### Calculated minimum optical phonon frequency, elastic constant C33 and elastic constant C12 for crystals that contain germanium

For this exercise we calculated the minimum optical phonon frequency, elastic constant C33 and elastic constant C12 of 13 crystals that contain germanium with MACE-MPA-0, using MACE 0.3.16, and collected the results in the table.

```
crystal            min. optical phonon at Γ (cm⁻¹)  C33 (GPa)  C12 (GPa)
Pt4SiGe (P-6m2)                               -162      149.1      316.6
Ge3Sn3P8 (R-3m)                                -26      105.3       56.9
GeBiSbTe4 (R3m)                                 17       53.0       28.0
GePb5C4 (R3m)                                   23       91.1       48.9
SiGe3Sn6 (R3m)                                  24       84.7       36.4
Si2GeSn2 (R3m)                                  29      118.5       38.0
NiIr2SiGe2 (P3m1)                               42       82.3      167.6
Si8Ge3Sn (P3m1)                                 46      166.2       51.0
Si14GePb (P-42m)                                65      116.2       58.4
Ta3Ni3SiGe2 (P-6)                               75      289.2      135.0
WGeC2 (P-4m2)                                  124      300.9      124.2
TiTaGe2 (R-3m)                                 133      180.9       83.6
BeGeN2 (I-42d)                                 256      313.5      138.2
```

The elastic constant C33 ranges from 53.0 GPa for GeBiSbTe4 to 313.5 GPa for BeGeN2. Compare the elastic constant C33 with the minimum optical phonon frequency: where one is higher, the other is usually higher too. A counterexample is found in Pt4SiGe and NiIr2SiGe2: 149.1 GPa against 82.3 GPa in elastic constant C33, so Pt4SiGe has the higher elastic constant C33, but -162 cm⁻¹ against 42 cm⁻¹ in minimum optical phonon frequency, so its minimum optical phonon frequency is lower.

Look for negative entries in the phonon table. By convention these are imaginary frequencies, and an imaginary frequency tells us that the structure is not stable as given. Whether all of these crystals can be made is not something these calculations can show, and some of them exist only on paper.